## Crystals of three elements compared by Grüneisen parameter, effective hole mass, birefringence and bulk modulus

Using PBEsol in VASP, Grüneisen parameter, effective hole mass, birefringence and bulk modulus were calculated for 6 crystals of three elements, and the table gives the results.

```
crystal                Grüneisen parameter at 300 K  hole mass (mₑ)  birefringence, extraordinary less ordinary index  bulk modulus (GPa)
AlB5N6 (P31m)                                   0.8             0.7                                              0.02               340.8
CuPN2 (I-42d)                                   1.6             1.7                                             −0.03               225.4
NbFeBi (half-Heusler)                           1.8             0.9                                              0.00               163.9
MgHgO2 (R-3m)                                   1.2             1.3                                              0.32               104.6
Sr3CaS4 (Pm-3m)                                 1.5             0.5                                              0.00                55.1
BaSr3S4 (Pm-3m)                                 1.5             0.5                                              0.00                51.2
```

Crystals with a higher birefringence mostly have a smaller Grüneisen parameter, though not without exceptions. Compare NbFeBi with CuPN2: NbFeBi has the higher birefringence, 0.00 against -0.03, and still its Grüneisen parameter (1.8) is larger than that of CuPN2 (1.6). The Grüneisen parameter is largest for NbFeBi (1.8) and smallest for AlB5N6 (0.8).